A table of Debye temperature and Young's modulus for crystals that contain phosphorus

Using UPET 0.3.1 with PET-OMat-S, we obtained the Debye temperature and Young's modulus of 14 crystals that contain phosphorus, listed below.

| crystal | elastic Debye temperature (K) | Young's modulus (GPa) |
|---|---|---|
| RbBiP2Se6 (P2_1) | 115.10 | 13.83 |
| Li5MgP (P4/mmm) | 402.95 | 30.46 |
| Ba4Zn2Bi2AsP (Cm) | 165.07 | 38.99 |
| Fe2PI (P-6m2) | 242.74 | 60.54 |
| In2AsP (Pm) | 260.82 | 72.22 |
| AlIn5As3P3 (P3m1) | 277.79 | 75.79 |
| TaVP2O10 (Cm) | 392.67 | 81.44 |
| Al2In3BSb3P3 (P31m) | 295.70 | 81.74 |
| Al2GaAsP2 (Cm) | 432.11 | 110.33 |
| InB3P4 (P-4m2) | 564.46 | 168.70 |
| Mn2P (I4/mcm) | 476.14 | 182.22 |
| TaNb3As2P2 (Pmm2) | 441.91 | 244.77 |
| NiReP (Pnma) | 416.44 | 273.87 |
| W2PN3 (Cm) | 554.19 | 387.60 |

The Young's modulus and the Debye temperature broadly rise together: where the Young's modulus is higher, the Debye temperature is mostly higher. The trend does not hold for In2AsP and Li5MgP. Although In2AsP has the higher Young's modulus (72.22 GPa versus 30.46 GPa), its Debye temperature of 260.82 K is lower than the 402.95 K of Li5MgP. NiReP and InB3P4 do not follow the tendency either, since NiReP has the higher Young's modulus (273.87 GPa vs. 168.70 GPa) while its Debye temperature is lower than that of InB3P4 (416.44 K vs. 564.46 K).

These results do not tell us if every crystal listed can be made. Some exist only on paper.